I ran PET-OMAD-S calculations in UPET 0.3.1 for 6 crystals of the Cu3Au type, and the table gives the lattice parameter a and shear modulus that came out of them.

```
crystal  a (Å)  shear modulus (GPa)
YPd3      4.06                   57
TaIr3     3.88                  205
LaIn3     4.70                   27
VIr3      3.79                  213
Zn3Sb     4.16                    3
NbIr3     3.88                  191
```

Of all the crystals here, VIr3 has the highest shear modulus (213 GPa), while Zn3Sb has the lowest (3 GPa). Crystals with a larger lattice parameter a mostly have a lower shear modulus.

The tendency does not hold for LaIn3 and Zn3Sb. The lattice parameter a of LaIn3 is 4.70 Å and that of Zn3Sb is 4.16 Å, but the shear modulus of LaIn3, 27 GPa, is higher than the 3 GPa of Zn3Sb. Of the crystals in the table, 3 contain iridium. Their mean shear modulus is 203 GPa, while the others average 29 GPa.